Below are 7 films with (100) faces that contain sulfur with their ionisation energy, electron affinity and minimum direct gap. All values come from HSE06@PBE calculations run in GPAW. Before these calculations, all structures had been relaxed with PBEsol.

```
crystal          crystal structure                     film  ionisation energy (eV)  electron affinity (eV)  minimum direct gap (eV)
Pb6TeSe2S3(100)               C2/m                   19.2 Å                    4.58                   3.966                      0.6
GaInTeS(100)                Pmn2_1                    4.1 Å                    5.65                   4.641                      1.4
In2TeS(100)                 Pmn2_1                    8.4 Å                    5.70                   4.277                      1.7
Zn5Te2S3(100)                   C2                   17.8 Å                    5.99                   3.948                      2.0
Na2AgH3S3(100)                   –  11 Å, Ag at the surface                    6.50                   3.584                      2.9
Ta3P3S2O13(100)                  –   10 Å, S at the surface                    6.97                   4.151                      2.8
Hf3S2O4(100)                     –    8 Å, S at the surface                    7.22                   4.566                      2.6
```

The minimum direct gap and the ionisation energy tend to rise together: where the minimum direct gap is larger, the ionisation energy is usually higher. The tendency does not hold for Na2AgH3S3(100) and Hf3S2O4(100). With a minimum direct gap of 2.9 eV against 2.6 eV, Na2AgH3S3(100) still has an ionisation energy of 6.50 eV, which is lower than the 7.22 eV of Hf3S2O4(100).

Across the table the ionisation energy ranges from 4.58 eV for Pb6TeSe2S3(100) to 7.22 eV for Hf3S2O4(100). Crystals that contain tellurium (4 of them) average 5.48 eV in ionisation energy, compared with 6.90 eV for the remaining entries.